## The shear modulus and longitudinal speed of sound of crystals that contain tantalum compared

Here we look at 11 crystals that contain tantalum. Their shear modulus and longitudinal speed of sound, given in the table, come from calculations with SevenNet-l3i5 carried out in SevenNet. Note that the column for the mean atomic mass comes from the formula alone and not from the calculations. Calculations of this kind do not show whether all of these crystals can actually be made, and some of them exist only on paper.

| crystal | structure | shear modulus (GPa) | mean atomic mass (u) | longitudinal speed of sound (km/s) |
|---|---|---|---|---|
| Ta2NbAs2P | Pm | 34.0 | 106 | 4.4 |
| Ti6TaWC8 | P2/m | 161.0 | 47 | 8.0 |
| TiTaSiC | R3m | 68.7 | 67 | 5.5 |
| HfTiTa2N4 | P2/m | 87.2 | 81 | 5.7 |
| Ta2CoRu | P4/mmm | 25.5 | 130 | 4.5 |
| Li2TaNbS6 | R-3 | 30.7 | 48 | 4.8 |
| Ta3Mo3C2N | P3 | 82.2 | 97 | 5.4 |
| Ta2GeC | P3m1 | 24.6 | 112 | 3.9 |
| KLiTa2O6 | R3 | 24.4 | 50 | 4.0 |
| TaNb3As2P2 | Pmm2 | 83.8 | 84 | 6.0 |
| Na2TaNbO6 | Pm | 34.2 | 42 | 6.0 |

- There is a general tendency for the shear modulus to be higher in crystals whose longitudinal speed of sound is higher, even if not every pair follows it.
- Na2TaNbO6 and Ta3Mo3C2N go against this tendency. Na2TaNbO6 has the higher longitudinal speed of sound (6.0 km/s against 5.4 km/s), yet its shear modulus is lower: 34.2 GPa against 82.2 GPa.
- Among the crystals, 3 contain titanium. Their mean longitudinal speed of sound is 6.4 km/s, against 4.9 km/s for the others.